Sheets that contain tellurium and their work function, layer spacing and mean nearest-neighbour distance

We calculated work function, layer spacing and mean nearest-neighbour distance for 8 sheets that contain tellurium with PBE+D3(BJ), using Quantum ESPRESSO 7.5, and put the results in the table below.

```
crystal,form,work function (eV),layer spacing (Å),mean nearest-neighbour distance (Å)
LaTe3,2 layers,4.991,13.0349,3.17
SnTe2,"turned 180°, Te over Te",4.987,7.4122,2.95
In2Te3,3 layers,5.220,9.4098,2.94
SiTe2,2 layers,4.732,6.5657,2.71
CuTe,2 layers,4.404,6.8598,2.59
Ge2P2Te,"parallel, P over P",4.911,10.8463,2.38
As2TeC2,2 layers,4.643,9.1819,2.08
B2TeS2,"parallel, S over a deeper S",3.709,9.5806,2.05
```

In most cases, a crystal with a larger work function also has a larger mean nearest-neighbour distance. It doesn't hold for In2Te3 compared with LaTe3. Its work function is larger (5.220 eV against 4.991 eV), yet its mean nearest-neighbour distance, at 2.94 Å, is smaller than that of LaTe3, at 3.17 Å. Of all the crystals listed, In2Te3 comes out with the largest work function, 5.220 eV, while B2TeS2 has the smallest, 3.709 eV.